We collect here the Debye temperature and elastic constant C33 of 14 crystals that contain niobium. Each value was computed with SevenNet-0 using SevenNet 0.13.0.

<table>
<tr><th>crystal</th><th>elastic Debye temperature (K)</th><th>C33 (GPa)</th></tr>
<tr><td>NbMo2 (I4/mmm)</td><td>252.2</td><td>249</td></tr>
<tr><td>Zr2NbMn8Al (P3m1)</td><td>277.6</td><td>223</td></tr>
<tr><td>NbAlCoIr (P4mm)</td><td>279.2</td><td>331</td></tr>
<tr><td>TiTaNb2Co8 (P3m1)</td><td>322.9</td><td>295</td></tr>
<tr><td>ZrNbPb2O6 (P4/mmm)</td><td>370.9</td><td>291</td></tr>
<tr><td>TaNbC2 (P-6)</td><td>411.5</td><td>487</td></tr>
<tr><td>Zr2Hf2NbN5 (R3m)</td><td>443.7</td><td>352</td></tr>
<tr><td>HfNbN2 (P-3m1)</td><td>456.7</td><td>512</td></tr>
<tr><td>ZrNbN2 (P4/nmm)</td><td>460.9</td><td>316</td></tr>
<tr><td>Ba2ZrNbO6 (P4/mmm)</td><td>469.4</td><td>277</td></tr>
<tr><td>SrCaNb2O6 (P4/mmm)</td><td>494.1</td><td>336</td></tr>
<tr><td>TiNb3CN3 (R3m)</td><td>524.1</td><td>340</td></tr>
<tr><td>Nb2GeO6 (P-3m1)</td><td>547.4</td><td>232</td></tr>
<tr><td>Sr2NbAlO6 (P4/mmm)</td><td>617.2</td><td>257</td></tr>
</table>

The elastic constant C33 varies without a clear dependence on the Debye temperature. At 512 GPa, the elastic constant C33 of HfNbN2 is the highest in the set. At 223 GPa, that of Zr2NbMn8Al is the lowest. HfNbN2 and ZrNbN2 have nearly the same Debye temperature, 456.7 K and 460.9 K. Their elastic constants C33 differ clearly, at 512 GPa and 316 GPa.